### A table of crystals that contain lithium with their formation energy, density of states near the Fermi level and density

Below are 13 crystals that contain lithium. Their formation energy, density of states near the Fermi level and density come from PBEsol calculations carried out in GPAW 26.7.0.

| crystal | structure | formation energy (eV/atom) | DOS within 0.2 eV of the Fermi level (states/eV per atom) | density (g/cm³) |
|---|---|---|---|---|
| Li4VH4 | I4/m | -0.18 | 0.05 | 1.6 |
| Li3In2 | R-3m | -0.34 | 0.21 | 4.5 |
| Li4Au2SiSn | R3m | -0.52 | 0.25 | 7.7 |
| LiIn | CsCl type | -0.31 | 0.29 | 5.4 |
| Li2GaIr | F-43m | -0.36 | 0.29 | 8.7 |
| Na2Li4InSb | R-3m | -0.35 | 0.33 | 3.2 |
| LiGa3Hg3Bi | P4mm | -0.07 | 0.38 | 9.9 |
| NaLi2Ga2 | I4/mmm | -0.03 | 0.40 | 2.8 |
| LiLaCu4Ge4 | P4mm | -0.29 | 0.43 | 6.7 |
| LiRuPb2 | Heusler | 0.10 | 0.51 | 11.6 |
| Li2WGeTe6 | R3 | -0.17 | 0.62 | 6.7 |
| CaLi2 | cubic Laves | -0.02 | 0.86 | 1.1 |
| LiZr2Hf | Pmm2 | 0.25 | 1.23 | 7.3 |

A higher formation energy tends to go with a higher density of states near the Fermi level in this table. For Li4VH4 and Na2Li4InSb, the formation energy is -0.18 eV/atom and -0.35 eV/atom, and the density of states near the Fermi level is 0.05 states/eV per atom and 0.33 states/eV per atom. Here the crystal with the higher formation energy has the lower density of states near the Fermi level, against the tendency. Another exception is Li3In2 compared with Li2GaIr. Although Li3In2 has the higher formation energy, -0.34 eV/atom against -0.36 eV/atom for Li2GaIr, it has a lower density of states near the Fermi level: 0.21 states/eV per atom against 0.29 states/eV per atom. Not all of these crystals have been made, and calculations like these cannot show whether they can be.